**Distance to the site's neighbours and change in volume per atom across chromium-doped crystals**

The table below lists 10 chromium-doped crystals with their distance to the site's neighbours and change in volume per atom, all of them calculated with PET-OMat-S in UPET.

| crystal | crystal structure | defect | mean distance to neighbours (Å) | change in volume (%) |
|---|---|---|---|---|
| Fe3Re | P6_3/mmc | Cr-doped, cell of 24 atoms | 2.51 | -1.21 |
| TiVSi4 | P2_1/m | Cr-doped, cell of 24 atoms | 2.59 | -0.76 |
| Ti | hcp | Cr-doped, cell of 36 atoms | 2.87 | -0.72 |
| Mn3Cd2Te5 | R3m | Cr-doped, cell of 30 atoms | 2.74 | -0.49 |
| FeNi | P4/mmm | Cr-doped, cell of 32 atoms | 2.51 | 0.00 |
| RuO2 | Pa-3 | Cr-doped, cell of 24 atoms | 2.03 | 0.02 |
| Ge2SiN4 | R3m | Cr-doped, cell of 28 atoms | 1.86 | 0.09 |
| Sr2MnO4 | I4/mmm | Cr-doped, cell of 28 atoms | 1.94 | 0.22 |
| CoSi2 | fluorite | Cr-doped, cell of 24 atoms | 2.46 | 2.02 |
| SiO2 | P4_2/mnm | Cr-doped, cell of 48 atoms | 1.93 | 2.15 |

Looking across the table, a larger change in volume per atom tends to come with a smaller distance to the site's neighbours. An exception is Cr-doped Mn3Cd2Te5: its change in volume per atom is larger than that of Cr-doped Fe3Re (-0.49 % against -1.21 %), yet its distance to the site's neighbours is larger (2.74 Å against 2.51 Å). If you run down the column, Cr-doped Ti has the largest distance to the site's neighbours at 2.87 Å, and Cr-doped Ge2SiN4 has the smallest at 1.86 Å. If you split the table, the 3 crystals that contain oxygen come to a mean distance to the site's neighbours of 1.97 Å, and the rest to 2.51 Å.